## Calculated elastic constant C11, longitudinal speed of sound and shear modulus of crystals of three elements

We calculated the elastic constant C11, longitudinal speed of sound and shear modulus for 11 crystals of three elements using optB88-vdW in VASP 6.6.1, and the results are gathered in the table.

| crystal | C11 (GPa) | longitudinal speed of sound (km/s) | shear modulus (GPa) |
|---|---|---|---|
| TaW2Mo (Heusler) | 437.29 | 5.051 | 110 |
| NbAlRu2 (Heusler) | 399.21 | 6.520 | 115 |
| CaTiO3 (cubic perovskite) | 353.73 | 9.196 | 109 |
| AlRu2Mo (Heusler) | 306.97 | 6.035 | 75 |
| Al4PN3 (P-43m) | 225.43 | 9.565 | 88 |
| Al2CoNi (Heusler) | 189.54 | 6.351 | 59 |
| AuPd2Sn (P4/mmm) | 177.43 | 3.651 | 24 |
| LiAlAg2 (Heusler) | 95.04 | 4.238 | 32 |
| Sr3PbO (Pm-3m) | 91.93 | 4.040 | 37 |
| Sn2TeSe (R-3m) | 82.55 | 3.718 | 28 |
| Ba3PbO (Pm-3m) | 73.82 | 3.446 | 27 |

- There is a general tendency for a higher shear modulus to go with a higher longitudinal speed of sound. Do not expect it to hold for every pair.
- A case that breaks the pattern is TaW2Mo. Its shear modulus of 110 GPa is higher than the 88 GPa of Al4PN3, and yet its longitudinal speed of sound, at 5.051 km/s, is lower than the 9.565 km/s of Al4PN3.
- With a shear modulus of 110 GPa, TaW2Mo is close to CaTiO3 at 109 GPa. Their longitudinal speeds of sound are not close, though, at 5.051 km/s and 9.196 km/s.
- Of all entries, Al4PN3 has the highest longitudinal speed of sound (9.565 km/s) and Ba3PbO has the lowest longitudinal speed of sound (3.446 km/s).